Results for crystals of four elements: band gap on the k-point mesh and net spin moment per atom

The following 7 crystals of four elements are shown with band gap on the k-point mesh and net spin moment per atom. The calculations used r2SCAN and were run in VASP 6.6.1. All calculations start from structures relaxed with PBE+U. A gap below 0.1 eV counts as zero. The mean atomic mass comes from the chemical formula, not from the calculations.

| crystal | gap on the k-point mesh (eV) | net moment per atom (μB) | mean atomic mass (u) |
|---|---|---|---|
| Li2FeCoF7 (Imma) | 0.24 | 0.182 | 24 |
| K2Co2B2O7 (P-31c) | 0.43 | 0.000 | 25 |
| ScV3FeO8 (Cmc2_1) | 0.00 | 0.185 | 29 |
| K2Fe2O3F2 (C2/m) | 2.25 | 0.000 | 31 |
| MnZn3Fe8O16 (P-4m2) | 0.65 | 1.250 | 34 |
| RbZn3FeF9 (P-6c2) | 0.14 | 0.286 | 36 |
| K2CrTlF6 (Fm-3m) | 3.30 | 0.300 | 45 |

The mean atomic mass and the net spin moment per atom tend to go together. A higher mean atomic mass usually comes with a larger net spin moment per atom. Not every pair fits. For K2Fe2O3F2 the mean atomic mass is 31 u, for Li2FeCoF7 it is 24 u, so K2Fe2O3F2 has the higher mean atomic mass. Its net spin moment per atom, 0.000 μB, is still smaller than that of Li2FeCoF7, 0.182 μB. The mean net spin moment per atom is 0.100 μB for the 3 crystals that contain potassium and 0.476 μB for the rest.